On the density and volume per atom of crystals of space group F-43m

Calculations with VASP at the rSCAN level furnish the density and volume per atom of the 13 crystals of space group F-43m collected in the following table. The mean atomic mass requires no calculation, being determined by the composition.

| crystal | density (g/cm³) | mean atomic mass (u) | volume per atom (Å³) |
|---|---|---|---|
| TiNiWMo | 11.118 | 96.59 | 14.4 |
| TaMnAlCo | 10.435 | 80.45 | 12.8 |
| Li2GaIr | 8.721 | 68.96 | 13.1 |
| Li2GaPt | 8.501 | 69.67 | 13.6 |
| Li2GaAu | 7.914 | 70.14 | 14.7 |
| NbMnAlCo | 7.555 | 58.44 | 12.8 |
| VMnAlCo | 6.943 | 47.95 | 11.5 |
| Mg2InTl | 6.135 | 91.95 | 24.9 |
| Mg2GaTl | 5.922 | 80.68 | 22.6 |
| Li2GaRh | 5.885 | 46.63 | 13.2 |
| Li2GaPd | 5.706 | 47.51 | 13.8 |
| Mg2AlTl | 5.191 | 69.99 | 22.4 |
| MgZnAl4O8 | 4.121 | 23.26 | 9.4 |

At 24.9 Å³, the volume per atom of Mg2InTl is the largest in the table, whereas that of MgZnAl4O8, at 9.4 Å³, is the smallest. In most cases, the crystal with the higher mean atomic mass of a given pair is also the one with the larger volume per atom. Compare TaMnAlCo with Li2GaPd: the mean atomic mass is higher for TaMnAlCo (80.45 u, against 47.51 u), whereas the volume per atom is smaller (12.8 Å³, against 13.8 Å³). A mean volume per atom of 23.3 Å³ is found for the 3 crystals that contain thallium, and one of 12.9 Å³ for the remaining crystals. Consider Li2GaAu and Mg2AlTl. Their mean atomic masses are nearly equal, 70.14 u against 69.99 u, whereas their volumes per atom, 14.7 Å³ against 22.4 Å³, are not. A steady rise in volume per atom is seen in the series Mg2AlTl 22.4 Å³, Mg2GaTl 22.6 Å³, Mg2InTl 24.9 Å³, where only one element changes, moving down its group.